### Crystals that contain calcium and their band gap and formation energy

Listed below are 10 crystals that contain calcium together with their band gap and formation energy. These values were obtained from calculations with PBEsol performed in Quantum ESPRESSO.

| crystal | structure | band gap (eV) | formation energy (eV/atom) |
|---|---|---|---|
| CaZn2Sb2 | P-3m1 | 0.00 | -0.437 |
| Ca12As3PN4 | Pm | 0.89 | -1.166 |
| CaLi9Co2 | P6/mmm | 0.00 | 0.276 |
| CaRhO3 | Cmcm | 0.00 | -1.795 |
| Ca2ZrTiO6 | R3m | 2.87 | -3.229 |
| Sr6Ca3La5 | Pm | 0.00 | 0.130 |
| Ca2TaGaO6 | I4/m | 4.37 | -2.845 |
| CaZnSi2O6 | C2/c | 4.17 | -2.711 |
| Ca3LiMgB3N6 | R-3m | 2.05 | -1.140 |
| Ca3Li | Cu3Au type | 0.00 | 0.058 |

Among these crystals, Ca2ZrTiO6 had the lowest formation energy (-3.229 eV/atom) and CaLi9Co2 the highest (0.276 eV/atom). In most cases, a larger band gap was accompanied by a lower formation energy. An exception to this tendency was Ca3LiMgB3N6: its band gap was larger than that of CaRhO3 (2.05 eV against 0.00 eV), yet its formation energy was higher (-1.140 eV/atom against -1.795 eV/atom). For the rest of the table the mean formation energy was -0.380 eV/atom, whereas for the 4 crystals that contain oxygen it was -2.645 eV/atom.